**Crystals that contain magnesium and their maximum zone-centre phonon frequency without LO shift and density of states near the Fermi level**

The table lists the maximum zone-centre phonon frequency without LO shift and density of states near the Fermi level of 9 crystals that contain magnesium. All values were calculated with r2SCAN in GPAW 26.7.0.

| crystal | structure | max. phonon at Γ, no LO shift (cm⁻¹) | DOS within 0.2 eV of the Fermi level (states/eV per atom) |
|---|---|---|---|
| Mg2Sb | antifluorite | 185.3 | 0.656 |
| MgCuSn | half-Heusler | 229.3 | 0.332 |
| MgCu | CsCl type | 245.1 | 0.283 |
| LiMgPtSn | F-43m | 343.6 | 0.258 |
| LiMgPdSn | F-43m | 347.5 | 0.258 |
| MgSiSb2 | P3m1 | 359.9 | 0.333 |
| LiMg2Pt | Heusler | 368.8 | 0.352 |
| LiMgHg | half-Heusler | 371.6 | 0.449 |
| LiMgSn | half-Heusler | 392.0 | 0.401 |

The density of states near the Fermi level is almost equal for MgCuSn (0.332 states/eV per atom) and MgSiSb2 (0.333 states/eV per atom). The maximum zone-centre phonon frequency without LO shift is not: 229.3 cm⁻¹ against 359.9 cm⁻¹. In this table the density of states near the Fermi level and the maximum zone-centre phonon frequency without LO shift show no clear relation.